### Computed band gap, mean nearest-neighbour distance and formation energy for a set of crystals that contain tin

Below we give the band gap, mean nearest-neighbour distance and formation energy for 12 crystals that contain tin, as calculated with MS0 in VASP 6.6.1. The mean atomic mass does not come from the calculations but follows directly from the formula.

| crystal | mean atomic mass (u) | band gap (eV) | mean nearest-neighbour distance (Å) | formation energy (eV/atom) |
|---|---|---|---|---|
| AuSn (NiAs type) | 157.8 | 0.00 | 2.7969 | -0.3015 |
| InAu2Sn (P-6m2) | 156.9 | 0.00 | 2.7926 | -0.3295 |
| SiSnPb2Sb4 (I-4) | 131.0 | 0.00 | 2.9097 | 0.1942 |
| GeSnSeS (R3m) | 75.6 | 0.37 | 2.7039 | -0.2324 |
| Si5Sn2Pb (Cmm2) | 73.1 | 0.00 | 2.4865 | 0.2686 |
| NaBeAgSnSe4 (I-4) | 71.8 | 0.59 | 2.4174 | -0.5767 |
| Na2ZnSnSe3S (Cm) | 62.4 | 0.83 | 2.5633 | -0.7921 |
| SnS2 (I-42d) | 60.9 | 2.48 | 2.4128 | -0.3572 |
| Na2MgSnSe3S (Cm) | 57.2 | 1.60 | 2.5535 | -0.9930 |
| Si5GeSn2 (Cmm2) | 56.3 | 0.63 | 2.4440 | 0.1477 |
| Si5Sn2C (Cmm2) | 48.7 | 0.00 | 2.2179 | 0.4149 |
| TiSnO4 (I-4m2) | 38.4 | 2.91 | 1.9923 | -2.5166 |

The 4 crystals that contain silicon have a mean band gap of 0.16 eV, and the remaining ones a mean band gap of 1.10 eV. The formation energy and the band gap run in opposite directions: where the formation energy is higher, the band gap is usually smaller. Compared with InAu2Sn, Si5GeSn2 has a higher formation energy (0.1477 eV/atom against -0.3295 eV/atom), yet a larger band gap (0.63 eV against 0.00 eV), contrary to the trend.